Density of states near the Fermi level and Fermi velocity of elemental crystals

What follows is a table of 15 elemental crystals with their density of states near the Fermi level and Fermi velocity. None of the values is measured. All were calculated at the PBEsol level using FLEUR. The crystal structures were relaxed beforehand with r2SCAN.

| crystal | structure | DOS within 0.2 eV of the Fermi level (states/eV per atom) | mean Fermi velocity (×10⁵ m/s) |
|---|---|---|---|
| Cd | hcp | 0.229 | 14.129 |
| Ag | P6_3/mmc | 0.280 | 13.420 |
| Ag | bcc | 0.287 | 13.606 |
| Cu | bcc | 0.312 | 10.715 |
| In | bcc | 0.482 | 14.442 |
| Sn | hcp | 0.514 | 12.488 |
| In | Pm-3m | 0.545 | 13.243 |
| Sn | bcc | 0.589 | 14.570 |
| Pb | bcc | 0.590 | 13.126 |
| Bi | bcc | 0.667 | 13.333 |
| Hf | hcp | 0.828 | 3.910 |
| Nb | Fddd | 1.129 | 5.598 |
| Nb | hcp | 1.399 | 4.761 |
| Y | fcc | 1.669 | 3.264 |
| Ti | bcc | 2.304 | 2.962 |

There is an inverse tendency here: a higher Fermi velocity usually comes with a lower density of states near the Fermi level. The tendency does not always hold. For Sn (bcc) the Fermi velocity is 14.570 ×10⁵ m/s, for Ag (P6_3/mmc) it is 13.420 ×10⁵ m/s. The density of states near the Fermi level of Sn (bcc) is 0.589 states/eV per atom, which is higher than the 0.280 states/eV per atom of Ag (P6_3/mmc). We see the same kind of departure with Bi and Cu. Here the Fermi velocity is higher for Bi (13.333 ×10⁵ m/s) than for Cu (10.715 ×10⁵ m/s), and still the density of states near the Fermi level of Bi is higher, at 0.667 states/eV per atom as opposed to 0.312 states/eV per atom for Cu. The highest Fermi velocity in the table belongs to Sn (bcc), at 14.570 ×10⁵ m/s, and the lowest to Ti, at 2.962 ×10⁵ m/s.